**Minimum direct gaps of crystals that contain silicon**

G0W0@LDA calculations in ABINIT give the minimum direct gaps of the 13 crystals that contain silicon listed here. These calculations use structures previously relaxed with PBEsol. The mean atomic mass needs no calculation beyond the formula.

| crystal | mean atomic mass (u) | minimum direct gap (eV) |
|---|---|---|
| ZrSiO4 (F-43m) | 31 | 7.281 |
| TiSiO4 (I-4) | 23 | 7.511 |
| ZnSiN2 (P3m1) | 30 | 2.027 |
| TiSiO4 (Cmmm) | 23 | 2.878 |
| SnSiO4 (F-43m) | 35 | 6.240 |
| SrGaSiH (P3m1) | 47 | 1.635 |
| Mg2Si (antifluorite) | 26 | 2.300 |
| SiSn (zinc blende) | 73 | 1.143 |
| CaGaSiH (P3m1) | 35 | 1.793 |
| SiGe (zinc blende) | 50 | 2.251 |
| TiSiO4 (F-43m) | 23 | 7.509 |
| Si2PbC3 (P3m1) | 50 | 1.841 |
| SiGeO4 (Cmmm) | 27 | 5.479 |

Of all entries, TiSiO4 (I-4) has the largest minimum direct gap (7.511 eV) and SiSn the smallest (1.143 eV). Crystals with a larger minimum direct gap mostly have a lower mean atomic mass. ZrSiO4 and TiSiO4 (Cmmm) run against this: ZrSiO4 has the larger minimum direct gap (7.281 eV against 2.878 eV), yet its mean atomic mass is higher (31 u against 23 u). The mean minimum direct gap is 6.150 eV among the 6 crystals that contain oxygen and 1.856 eV among the rest.